The table lists the electron affinity, band gap and ionisation energy of 8 sheets that contain antimony. All values were calculated with PBEsol+D3(BJ) in GPAW. The structures used here had first been relaxed with PBE+D3(BJ).

```
crystal,form,electron affinity (eV),band gap (eV),ionisation energy (eV)
SbPO4,2 layers,2.261,3.95,6.21
SbAsI6,single layer,3.761,2.04,5.80
BiSb3Te5Se,single layer,4.167,0.71,4.88
Bi2Sb4Te6Se3,2 layers,4.312,0.46,4.77
Bi2Sb2Te3S3,2 layers,4.662,0.46,5.12
Sb2S3,single layer,4.714,1.29,6.00
BiSbSe3,single layer,4.788,0.70,5.49
Sb2Se3,2 layers,5.008,0.22,5.23
```

Sb2Se3 came out with the largest electron affinity (5.008 eV), while SbPO4 had the smallest (2.261 eV). Where the band gap was larger, the electron affinity was mostly smaller. An example that did not follow was Sb2S3 against Bi2Sb4Te6Se3. The band gap was 1.29 eV for Sb2S3 and 0.46 eV for Bi2Sb4Te6Se3, yet the electron affinity of Sb2S3 (4.714 eV) was larger than that of Bi2Sb4Te6Se3 (4.312 eV).